## Results for crystals that contain selenium: band gaps

Calculations with PBE+D3(BJ)+U in VASP have given us the band gaps of 10 crystals that contain selenium, which are set out in the table below. All calculations start from structures that had previously been relaxed with PBE. The mean atomic mass depends only on the formula, so it is not an outcome of the calculations.

| crystal | structure | mean atomic mass (u) | band gap (eV) |
|---|---|---|---|
| InCuSe2 | I-42d | 84.08 | 0.000 |
| InCuSe2 | P-4m2 | 84.08 | 0.000 |
| InCuSe2 | Amm2 | 84.08 | 0.000 |
| InCuSe2 | Pmn2_1 | 84.08 | 0.000 |
| Cd2SeS | P-4m2 | 83.96 | 0.702 |
| K2HgSiSe4 | I-4 | 77.84 | 1.457 |
| ZnCdSeS | I2_12_12_1 | 72.21 | 1.214 |
| K2CdSiSe4 | I-4 | 66.82 | 1.965 |
| K2ZnSiSe4 | I-4 | 60.94 | 2.288 |
| Zn2SeS | P-4m2 | 60.45 | 1.885 |

As the mean atomic mass becomes higher, the band gap generally becomes smaller, though a few crystals may depart from this pattern. This tendency does not hold everywhere. K2HgSiSe4 has a higher mean atomic mass than ZnCdSeS (77.84 u against 72.21 u), yet its band gap of 1.457 eV is larger than the 1.214 eV of ZnCdSeS. Calculations with PBE+D3(BJ)+U typically underestimate band gaps relative to measurement.